## Crystals of space group Cm that contain selenium: density, Young's modulus and longitudinal speed of sound

The table below lists the density, Young's modulus and longitudinal speed of sound of 10 crystals of space group Cm that contain selenium. All values were calculated with MACE-MPA-0 in MACE 0.3.16.

<table>
<tr><th>crystal</th><th>density (g/cm³)</th><th>Young's modulus (GPa)</th><th>longitudinal speed of sound (km/s)</th></tr>
<tr><td>MgCu2SiSe3S</td><td>4.295</td><td>58.31</td><td>4.6</td></tr>
<tr><td>Al3InSe6</td><td>4.591</td><td>56.92</td><td>4.2</td></tr>
<tr><td>MnZnSeS</td><td>4.198</td><td>46.71</td><td>4.2</td></tr>
<tr><td>Zn4Cd2TeSe2S3</td><td>4.854</td><td>52.20</td><td>4.0</td></tr>
<tr><td>Mg4ZnHg3Te6Se2</td><td>5.281</td><td>37.65</td><td>3.2</td></tr>
<tr><td>Li2GeSe3</td><td>3.628</td><td>22.60</td><td>3.0</td></tr>
<tr><td>CdCoSe2</td><td>5.609</td><td>26.34</td><td>2.9</td></tr>
<tr><td>Hg2SeS</td><td>7.317</td><td>35.51</td><td>2.9</td></tr>
<tr><td>Ge2Sn2TeSe3</td><td>5.681</td><td>33.46</td><td>2.8</td></tr>
<tr><td>ZnPb2Se2S</td><td>6.379</td><td>16.67</td><td>1.8</td></tr>
</table>

I found that a higher longitudinal speed of sound usually went together with a lower density. Al3InSe6 and Li2GeSe3 went against this. With 4.2 km/s, Al3InSe6 had a higher longitudinal speed of sound than Li2GeSe3, which had 3.0 km/s. Even so, the density of Al3InSe6, 4.591 g/cm³, was higher than that of Li2GeSe3, 3.628 g/cm³. It should be kept in mind that calculations of this kind cannot tell whether every one of these crystals can be made. Some have only been proposed on paper.